### Calculated volume per atom and density of crystals that contain bromine

This report covers 10 crystals that contain bromine. Their volume per atom and density were obtained from PBE calculations carried out in VASP 6.6.1 and are given in the following table. It should be stated that the mean atomic mass follows from the formula alone and is not a calculated quantity.

```
crystal,volume per atom (Å³),density (g/cm³),mean atomic mass (u)
RbBr (I4/mmm),42.85,3.205,83
Ba3Br2 (P-3m1),44.33,4.284,114
Sc2Br (I-4m2),29.64,3.171,57
TlBr (rock salt),38.57,6.120,142
SrLiBr3 (Pm),31.28,3.549,67
Hf2Br3 (R-3c),23.28,8.512,119
ZrBr3 (ReO3 type),38.06,3.610,83
Hf4Br (Pm-3m),28.99,9.094,159
TiBr (P4/mmm),17.61,6.024,64
SnBrCl3 (cubic perovskite),29.18,3.471,61
```

The values of density are bounded by those of Hf4Br and Sc2Br, at 9.094 g/cm³ and 3.171 g/cm³ respectively. Where the mean atomic mass is higher, the density is usually higher too. This does not hold for RbBr and TiBr. The mean atomic mass is 83 u for RbBr and 64 u for TiBr, while the density is 3.205 g/cm³ and 6.024 g/cm³, so the density of RbBr is lower. Its heavier atoms notwithstanding, RbBr is less dense than TiBr. The explanation lies in the volume per atom, which is 42.85 Å³ for RbBr and 17.61 Å³ for TiBr.